The following table collects density, minimum optical phonon frequency and lattice parameter a for 12 crystals of space group F-43m that contain ruthenium. These are calculated values, obtained with r2SCAN using the unnamed plane-wave code.

\begin{tabular}{lrrr}
\hline
crystal & density (g/cm³) & min. optical phonon at Γ (cm⁻¹) & a (Å) \\
\hline
TaAgPtRu & 15.444 & 131 & 6.313 \\
TaRuWMo & 14.890 & 120 & 6.305 \\
TaNbRuW & 14.393 & 150 & 6.365 \\
TaVRuW & 14.267 & 165 & 6.220 \\
TiTaRuW & 13.718 & 159 & 6.289 \\
GaAgPtRu & 13.197 & 129 & 6.201 \\
TiAgPtRu & 12.270 & 134 & 6.254 \\
AlAgPtRu & 12.076 & 139 & 6.189 \\
Fe2RuSn & 9.633 & 184 & 6.114 \\
AlNiRu2 & 9.232 & 116 & 5.916 \\
TiNbRuMo & 9.005 & 199 & 6.292 \\
TiAl2Ru & 5.888 & 192 & 6.117 \\
\hline
\end{tabular}

If we compare the density with the lattice parameter a, we see a general tendency for a higher density to come with a larger lattice parameter a. We should not read too much into this tendency. For GaAgPtRu the density is 13.197 g/cm³ and for TiNbRuMo it is 9.005 g/cm³, so GaAgPtRu has the higher density. Its lattice parameter a, however, is smaller, at 6.201 Å against 6.292 Å. Among the crystals, 3 contain aluminium. Their mean lattice parameter a is 6.074 Å, against 6.261 Å for the other crystals. The lattice parameter a of TaNbRuW, 6.365 Å, is the largest in the table, while that of AlNiRu2, 5.916 Å, is the smallest.